Below are distance to the site's neighbours, maximum gap near the Fermi level and substitution energy for 7 hydrogen-doped crystals. These are calculated values, obtained with PBEsol in the unnamed plane-wave code.

```
crystal	crystal structure	defect	mean distance to neighbours (Å)	max. gap near the Fermi level (eV)	substitution energy (eV)
BeO	wurtzite	H-doped, cell of 72 atoms	1.77	5.47	9.0
Si2N2O	Cmc2_1	H-doped, cell of 60 atoms	1.72	2.93	6.6
LaAlO3	R-3c	H-doped, cell of 40 atoms	1.96	3.65	6.2
Ta3NbO10	Amm2	H-doped, cell of 28 atoms	1.94	2.85	4.7
GeSnO4	P2/c	H-doped, cell of 24 atoms	2.10	2.02	4.1
SrTiO3	I4/mcm	H-doped, cell of 40 atoms	2.04	2.11	4.0
In2O3	Ia-3	H-doped, cell of 40 atoms	2.31	1.52	3.7
```

Crystals with a higher substitution energy mostly have a smaller distance to the site's neighbours. The tendency does not hold for H-doped BeO and H-doped Si2N2O. Here H-doped BeO has the higher substitution energy, 9.0 eV against 6.6 eV, but a larger distance to the site's neighbours, 1.77 Å against 1.72 Å. Only neutral defects are considered. The reference for exchanged atoms is the pure elements.